**Distance to the site's neighbours, density of states near the Fermi level and change in volume per atom across a set of point defects in crystals that contain germanium**

For 10 point defects in crystals that contain germanium, we calculated the distance to the site's neighbours, density of states near the Fermi level and change in volume per atom with PBEsol, running Quantum ESPRESSO. Here is what came out.

```
crystal,crystal structure,defect,mean distance to neighbours (Å),DOS within 0.4 eV of the Fermi level (states/eV per atom),change in volume (%)
Si6Ge5C,P3m1,"Al-doped, cell of 36 atoms",2.414,0.12,0.4
Si5GeSn2,R3m,20% Ga,2.625,0.17,0.5
WSiGe,I4mm,20% Sb,2.750,0.22,3.6
Ca2Ge2Sn,P4/mbm,12.5% Sb,2.659,0.36,2.8
LiPd2Ge,Heusler,25% Al,2.592,0.44,-0.3
TiRuGe,P4/nmm,"Si-doped, cell of 24 atoms",2.637,0.57,-0.5
HfGe,P-3m1,25% As,2.517,0.69,0.3
Ti5Ge3,P6_3/mcm,10% V,2.595,0.72,-1.6
Ti3Co3SiGe2,P-62m,25% As,2.505,0.79,-0.2
FeGe,P6/mmm,16.7% Si,2.431,0.79,-1.3
```

The 3 crystals that contain titanium have a mean density of states near the Fermi level of 0.69 states/eV per atom, compared with 0.40 states/eV per atom for the rest. As a rough rule here, the larger the change in volume per atom, the lower the density of states near the Fermi level. WSiGe with 20% Sb and Al-doped Si6Ge5C go against this. The change in volume per atom of WSiGe with 20% Sb is larger (3.6 % versus 0.4 %), but its density of states near the Fermi level, 0.22 states/eV per atom, is higher than the 0.12 states/eV per atom of Al-doped Si6Ge5C.